Longitudinal speed of sound and Debye temperature of crystals of space group C2/m

Here are 17 crystals of space group C2/m. The columns show longitudinal speed of sound and Debye temperature. These are calculated values. The method is MACE-MPA-0+D3(BJ), and the program is MACE. The atomic mass values are not results of the calculations. They follow from the composition in the formula.

```
crystal       longitudinal speed of sound (km/s)  mean atomic mass (u)  elastic Debye temperature (K)
ScAlO3                                       8.8                 23.99                            710
Mg2SiGeO6                                    8.3                 24.53                            726
Mg5Zn2O7                                     8.2                 26.02                            746
Zn2AlGa2InO8                                 6.8                 38.57                            532
AlInCu2O4                                    6.1                 41.61                            433
Sc2InCu3O6                                   6.0                 40.95                            383
Ca6Si2SO                                     5.9                 34.47                            369
ZnSiO3                                       5.8                 28.29                            505
LaAlCu2O4                                    5.7                 44.62                            359
Ca2TaBiO6                                    5.6                 56.61                            382
GaIn3Cu4O8                                   5.3                 49.77                            342
Sr2TaBiO6                                    5.1                 66.12                            341
LaAlAg2O4                                    5.1                 55.70                            327
Sc2Se3                                       4.4                 65.37                            288
In2CuAuO4                                    4.4                 69.27                            282
LaAlAu2O4                                    4.3                 77.98                            278
Bi2Sb2Te5S                                   2.9                133.15                            166
```

Compare the Debye temperature with the longitudinal speed of sound. Crystals with a higher Debye temperature mostly have a higher longitudinal speed of sound too. This is a tendency, not a rule. Not every pair fits. Mg5Zn2O7 has the higher Debye temperature, 746 K compared with 710 K for ScAlO3. Its longitudinal speed of sound, 8.2 km/s, is lower than the 8.8 km/s of ScAlO3. The top value of the longitudinal speed of sound belongs to ScAlO3: 8.8 km/s. The bottom value belongs to Bi2Sb2Te5S: 2.9 km/s.